Computed effective hole mass and band gap for crystals of three elements

We calculated the effective hole mass and band gap of 12 crystals of three elements with mBJ, using VASP 6.6.1, and collected the results in this table. All geometries were relaxed with r2SCAN first, and the values here were calculated on those. The mean atomic mass is taken from the formula rather than from the calculations.

```
crystal    structure  mean atomic mass (u)  hole mass (mₑ)  band gap (eV)
CdPb2Te3       P-3m1                   152            0.42            0.6
Zn6Te5O         P31m                    87            0.36            1.1
Cd2Pb3Se5       C2/m                   124            0.28            1.1
ZnGeP2         I-42d                    50            0.29            1.9
MgCd3O4           Pm                    53            1.08            2.1
WSeO6            R-3                    45            3.06            2.2
Zn5Se2S3         R3m                    58            0.56            3.0
Na2Zn2O3      P2_1/c                    32            1.27            3.2
AlBiO3           R3m                    57            1.53            3.9
In2Ge2O7        C2/m                    44            2.00            4.3
AlBN2           P3m1                    16            0.98            5.3
HfAl2O5         Cmcm                    39            1.33            7.2
```

In most cases, the crystals with a larger band gap also show a larger effective hole mass. Compare AlBN2 with WSeO6. Although the band gap of AlBN2 is larger (5.3 eV against 2.2 eV), its effective hole mass is smaller, at 0.98 mₑ against 3.06 mₑ.